Table: minimum direct gap and electron affinity for films that contain chlorine

Here I collect 6 films that contain chlorine together with their minimum direct gap and electron affinity. All values come from my own revTPSS calculations in VASP 6.6.1. I should add that the structures themselves were relaxed earlier with r2SCAN, not with the method used for these values.

```
crystal         crystal structure    film  minimum direct gap (eV)  electron affinity (eV)
CsClO4(001)                 F-43m   4.0 Å                    5.820                     1.1
KClO3(010)                 P2_1/m  11.2 Å                    5.559                     1.2
LiCl(110)               rock salt  14.3 Å                    5.527                     1.3
Cs2SnCl6(111)               Fm-3m   6.2 Å                    3.295                     3.6
CsAgCl2(001)                 Cmcm  11.1 Å                    2.917                     2.5
LiAgCl2(10-10)               R-3m   8.6 Å                    2.055                     3.8
```

- If I compare two crystals from the table, the one with the larger electron affinity more often than not has the smaller minimum direct gap.
- Compare Cs2SnCl6(111) and CsAgCl2(001). The electron affinity is 3.6 eV for Cs2SnCl6(111) and 2.5 eV for CsAgCl2(001), the minimum direct gap 3.295 eV and 2.917 eV. Here the crystal with the larger electron affinity has the larger minimum direct gap, contrary to the trend.
- The electron affinity ranges from 1.1 eV for CsClO4(001) up to 3.8 eV for LiAgCl2(10-10).